Listed here are the mean nearest-neighbour distance, density, formation energy and band gap of 8 crystals of three elements. All values were obtained from optB88-vdW calculations run in CP2K 2026.2.

```
crystal           mean nearest-neighbour distance (Å)  density (g/cm³)  formation energy (eV/atom)  band gap (eV)
Hf2Si3C5 (R3m)                                  1.859            6.559                       0.338          0.000
SrGeN2 (P4/nmm)                                 2.069            5.362                      -0.548          0.000
ZrTi3Ge2 (I4mm)                                 2.708            6.038                      -0.606          0.000
WSeS (R3m)                                      2.475            8.226                      -0.781          0.974
Zn4TeS3 (P-43m)                                 2.424            4.476                      -0.827          1.104
LaSc3As4 (Pm-3m)                                2.862            5.075                      -1.370          0.000
YAl2N3 (Immm)                                   2.078            4.741                      -1.442          1.392
RbLaS2 (R-3m)                                   3.036            3.910                      -2.147          2.414
```

A larger band gap mostly goes together with a lower formation energy in this table. A counterexample is given by WSeS and LaSc3As4. Although WSeS has the larger band gap (0.974 eV against 0.000 eV), a higher formation energy is obtained for it (-0.781 eV/atom against -1.370 eV/atom). The mean band gap is 1.497 eV for the 3 crystals that contain sulfur and 0.278 eV for all others in the table.